### Crystals of space group P4/mmm that contain oxygen, calculated elastic constant C12, volume per atom, elastic constant C13 and minimum optical phonon frequency

Set: 10 crystals of space group P4/mmm that contain oxygen. Quantities: elastic constant C12, volume per atom, elastic constant C13 and minimum optical phonon frequency. Source: MACE-MPA-0 calculations in MACE.

| crystal | C12 (GPa) | volume per atom (Å³) | C13 (GPa) | min. optical phonon at Γ (cm⁻¹) |
|---|---|---|---|---|
| LaTiTeO2 | 156.31 | 18.98 | 12.37 | -427.20 |
| Ca2CuBiO4 | 107.84 | 14.71 | 15.19 | -192.63 |
| BaCaHg2O4 | 137.92 | 17.05 | 16.44 | -102.40 |
| CaZrSO2 | 70.07 | 17.71 | 33.55 | -231.38 |
| Ba2Sn3PbO9 | 82.25 | 14.44 | 80.46 | -94.04 |
| Ba2LaTi3O8 | 125.80 | 13.67 | 86.65 | 72.72 |
| KYSn2O6 | 72.85 | 13.46 | 91.48 | -120.42 |
| Ti2MnPbO6 | 144.18 | 12.16 | 115.98 | -196.67 |
| La2YAl3O9 | 129.48 | 10.83 | 126.00 | -71.09 |
| ZnCuO2 | 118.57 | 9.87 | 169.31 | 115.88 |

Of all entries, LaTiTeO2 shows the largest volume per atom, 18.98 Å³. At the other end is ZnCuO2, with 9.87 Å³. In most cases, where the volume per atom is larger, the elastic constant C13 is lower.

The trend fails for CaZrSO2 against Ca2CuBiO4. Volume per atom: 17.71 Å³ and 14.71 Å³. Elastic constant C13: 33.55 GPa and 15.19 GPa. The elastic constant C13 of CaZrSO2 is higher despite the larger volume per atom. The volume per atom hardly separates Ca2CuBiO4 (14.71 Å³) from Ba2Sn3PbO9 (14.44 Å³). The elastic constant C13 does, at 15.19 GPa and 80.46 GPa. In this table, imaginary frequencies are written as negative numbers. A structure with an imaginary frequency is not stable in this form.